Using GPAW, the band gaps of 16 crystals of space group R3m were calculated with r2SCAN+D3(BJ). The results are tabulated below. The crystal structures had been relaxed beforehand with PBEsol. Unlike the other columns, the mean atomic mass follows from the formula alone.

\begin{tabular}{lrr}
\hline
crystal & band gap (eV) & mean atomic mass (u) \\
\hline
AgInTe2 & 0.000 & 119.47 \\
In3Au2Sb & 0.000 & 143.36 \\
Ga2SbAs & 0.000 & 84.03 \\
GaInSbN & 0.000 & 80.08 \\
SiGeSn2 & 0.236 & 84.53 \\
BeSiP2 & 0.442 & 24.76 \\
Mg2AsI & 1.294 & 62.61 \\
Ge2SnN4 & 1.377 & 45.71 \\
Ga2AsP & 1.519 & 61.34 \\
AlInP2 & 1.679 & 50.94 \\
GeSiC2 & 1.770 & 31.18 \\
GaAlP2 & 1.910 & 39.66 \\
Zn2SeS & 2.095 & 60.45 \\
Ge2SiN4 & 2.464 & 32.77 \\
LiAgCl2 & 2.781 & 46.43 \\
MgZnS2 & 3.068 & 38.45 \\
\hline
\end{tabular}

Crystals with a higher mean atomic mass mostly have a smaller band gap. An exception is seen for Zn2SeS and BeSiP2: Zn2SeS has the higher mean atomic mass of the two (60.45 u against 24.76 u), yet its band gap is larger (2.095 eV against 0.442 eV). The crystals Ge2SnN4 and LiAgCl2 have nearly the same mean atomic mass (45.71 u and 46.43 u) but clearly different values of band gap (1.377 eV and 2.781 eV). Averaged over the 3 crystals that contain antimony, the band gap is 0.000 eV. The remaining crystals average 1.587 eV.